Crystals that contain chromium: formation energy, volume per atom and band gap on the k-point mesh

The following values of the formation energy, volume per atom and band gap on the k-point mesh refer to 8 crystals that contain chromium and were obtained from PBE+U calculations performed with VASP. Zero stands for any gap under 0.1 eV.

```
crystal	structure	formation energy (eV/atom)	volume per atom (Å³)	gap on the k-point mesh (eV)
CrPd2O4	spinel	-0.98	12.18	0.00
CrAg4SnO6	P6_322	-1.21	14.27	0.00
CrCu3F6	I4/mmm	-1.68	13.16	0.00
EuCrSb3	Pbcm	-0.37	26.11	0.00
BaSrCrO4	Pna2_1	-2.75	16.98	1.87
Rb2Cr2Al2O7	P-3m1	-2.40	21.01	2.29
Ba3Cr2O5F2	I4/mmm	-3.04	15.07	2.44
K2NaCr3F12	R-3m	-3.09	16.11	3.16
```

Taken as a whole, the data suggest that a higher formation energy is usually accompanied by a smaller band gap on the k-point mesh. One departure from this pattern concerns Rb2Cr2Al2O7 and BaSrCrO4. The formation energy of Rb2Cr2Al2O7 is higher (-2.40 eV/atom against -2.75 eV/atom), while its band gap on the k-point mesh is larger (2.29 eV against 1.87 eV).